### On the work function and density of states near the Fermi level of films with (111) faces

The following table gathers calculated work function and density of states near the Fermi level for 10 films with (111) faces. The calculations were performed in CP2K 2026.2 at the LDA level. The crystal structures had previously been relaxed with PBEsol.

| crystal | crystal structure | film | work function (eV) | DOS within 0.2 eV of the Fermi level (states/eV per atom) |
|---|---|---|---|---|
| Sc3In(111) | Cu3Au type | 10.3 Å | 3.96 | 1.8 |
| Fe3Ge(111) | Cu3Au type | 4.1 Å | 4.63 | 1.1 |
| Fe3Ni(111) | Cu3Au type | 4.0 Å | 4.72 | 1.1 |
| Cr(111) | – | 11 Å, Cr at the surface | 3.64 | 1.0 |
| Co(111) | fcc | 12.0 Å | 4.94 | 0.9 |
| MnCr6(111) | – | 11 Å, Mn at the surface | 3.75 | 0.8 |
| AlFe3(111) | Cu3Au type | 10.4 Å | 4.91 | 0.8 |
| LaIn3(111) | Cu3Au type | 5.4 Å | 3.65 | 0.5 |
| CoSi2(111) | fluorite | 15.3 Å | 5.25 | 0.5 |
| NiSi2(111) | fluorite | 6.2 Å | 4.60 | 0.4 |

No crystal in the table exceeds CoSi2(111) in work function (5.25 eV), and none falls below Cr(111) (3.64 eV). Within this table, the work function and the density of states near the Fermi level show no clear relation to one another.